Below you'll find 8 crystals that contain zinc with their band gaps. These are calculated values. The method was v2-sregTM, run in VASP. I took structures that had already been relaxed with PBEsol. The mean atomic mass is not a result of the calculations. It follows from the formula.

```
crystal     structure  mean atomic mass (u)  band gap (eV)
Zn2AlPN4          I-4                    31            3.1
SrZnO2         P4/mmm                    46            0.0
ZnIn2Se4        P-42m                    87            1.3
ZnIn2Se2S2       Cmm2                    74            1.3
ZnIn2S4         P-42m                    60            1.8
Zn2GaPN4          I-4                    36            2.6
Zn2InPN4          I-4                    42            1.5
ScZn2PN4          I-4                    33            2.3
```

- The band gap ranges from 0.0 eV for SrZnO2 to 3.1 eV for Zn2AlPN4.
- Band gap and mean atomic mass mostly move in opposite directions. Where the band gap is larger, the mean atomic mass is usually lower.
- Against this, ZnIn2Se4 has a larger band gap than SrZnO2 (1.3 eV against 0.0 eV). Its mean atomic mass, 87 u, is higher than that of SrZnO2, 46 u.
- The 4 crystals that contain phosphorus have a mean band gap of 2.4 eV. The others average 1.1 eV.